The maximum atomic spin moment and maximum gap near the Fermi level were calculated for 7 point defects in crystals that contain oxygen. The method is PBE. The program is SIESTA. Relaxation of the structures was done earlier, with LDA.

| crystal | crystal structure | defect | max. spin moment of an atom (μB) | max. gap near the Fermi level (eV) |
|---|---|---|---|---|
| ZrO2 | P4_2/nmc | N-doped, cell of 24 atoms | 0.52 | 2.655 |
| Hf2SiSnO8 | I-4m2 | Bi-doped, cell of 48 atoms | 0.18 | 2.118 |
| NbBO4 | I4_1/amd | W-doped, cell of 36 atoms | 0.55 | 2.353 |
| LaYO3 | P3m1 | La vacancy, cell of 29 atoms | 0.28 | 4.143 |
| ScIn3O6 | R3 | Pb-doped, cell of 40 atoms | 0.22 | 1.404 |
| Si2N2O | Cmc2_1 | F-doped, cell of 30 atoms | 0.22 | 4.013 |
| ScZnInO4 | R3m | Sc vacancy, cell of 27 atoms | 0.46 | 1.886 |

The largest value of the maximum gap near the Fermi level is 4.143 eV, for the La vacancy in LaYO3. The smallest is 1.404 eV, for Pb-doped ScIn3O6. The maximum gap near the Fermi level varies without a clear pattern as the maximum atomic spin moment changes.